The numbers in this table are calculated, not measured: net spin moments per atom for 7 crystals that contain bromine, from LDA runs in FLEUR. The crystal structures were relaxed beforehand with rev-vdW-DF2. The column for mean atomic mass is just taken from the formula, no calculation involved.

```
crystal  structure  net moment per atom (μB)  mean atomic mass (u)
VBr3           R-3                      0.50                    73
CuBr2    CdI2 type                      0.00                    74
CrBr2          P-1                      0.00                    71
CoNiBr4       C2/m                      0.81                    73
NbMnBr6      P-31m                      0.50                    78
CrSBr         Pmmn                      1.00                    55
FeBr3          R-3                      1.20                    74
```

Knowing the net spin moment per atom here doesn't tell you much about the mean atomic mass.